We calculated the lattice parameter a, net spin moment per atom and formation energy of 6 crystals of space group Im-3m that contain iridium. The method was PBE+U, and the runs were done in VASP. The mean atomic mass is the exception among the columns. It follows from the formula alone.

| crystal | a (Å) | mean atomic mass (u) | net moment per atom (μB) | formation energy (eV/atom) |
|---|---|---|---|---|
| Mn3IrF12 | 8.00 | 36.6 | 0.75 | -2.501 |
| Gd4RhIr6Ge6 | 8.48 | 136.5 | 1.68 | -0.812 |
| Gd4Ga6Ir7 | 8.48 | 140.8 | 1.67 | -0.705 |
| Gd4Ni6IrSi6 | 8.11 | 78.9 | 1.73 | -0.703 |
| Gd4Ga12Ir | 8.69 | 97.5 | 0.00 | -0.587 |
| Eu4Ir7As6 | 8.58 | 141.3 | 1.62 | -0.537 |

Gd4Ga12Ir has the largest lattice parameter a here, 8.69 Å. Mn3IrF12 has the smallest, 8.00 Å. The lattice parameter a and the formation energy tend to move together. A larger lattice parameter a usually comes with a higher formation energy. There can be exceptions. Gd4RhIr6Ge6 and Gd4Ni6IrSi6 break the pattern. The lattice parameter a of Gd4RhIr6Ge6 is larger: 8.48 Å against 8.11 Å. But its formation energy is lower: -0.812 eV/atom against -0.703 eV/atom.